The table below lists the minimum optical phonon frequency and bulk modulus of 13 crystals that contain magnesium, calculated with PET-OMAD-S in UPET.

| crystal | structure | min. optical phonon at Γ (cm⁻¹) | bulk modulus (GPa) |
|---|---|---|---|
| MgCd6Te6Se | Cm | 28.3 | 40.08 |
| LiMgP | Pnma | 133.4 | 50.88 |
| MgSnPbSe3 | P3m1 | 53.1 | 52.79 |
| SrMgTe4 | P2_1/c | 16.0 | 33.07 |
| MgCuSb | half-Heusler | 159.7 | 68.30 |
| MgTiSe3 | R-3 | 68.5 | 61.97 |
| Mg2ZnPbTe4 | Cm | 30.3 | 24.63 |
| MgInNi2 | Heusler | 132.8 | 114.39 |
| Mg2BeAsP | P3m1 | 112.5 | 66.27 |
| SrMg2Si2 | P-3m1 | 125.3 | 39.12 |
| MgCd2S3 | Imm2 | 51.3 | 58.12 |
| MgZnO2 | P-4m2 | 174.5 | 128.87 |
| Mg6Te2SeS3 | P31m | 57.8 | 44.14 |

As a general tendency, a higher minimum optical phonon frequency goes with a higher bulk modulus in this table. Compare SrMg2Si2 with MgCd2S3. The minimum optical phonon frequency of SrMg2Si2 is higher (125.3 cm⁻¹ against 51.3 cm⁻¹), yet its bulk modulus (39.12 GPa) is lower than that of MgCd2S3 (58.12 GPa). LiMgP and MgInNi2 have nearly the same minimum optical phonon frequency (133.4 cm⁻¹ and 132.8 cm⁻¹) but clearly different bulk moduli (50.88 GPa and 114.39 GPa). Splitting the table, the 4 crystals that contain tellurium average 35.48 GPa in bulk modulus, while the remaining ones average 71.19 GPa. At the top of the bulk modulus range sits MgZnO2 with 128.87 GPa. At the bottom is Mg2ZnPbTe4 with 24.63 GPa.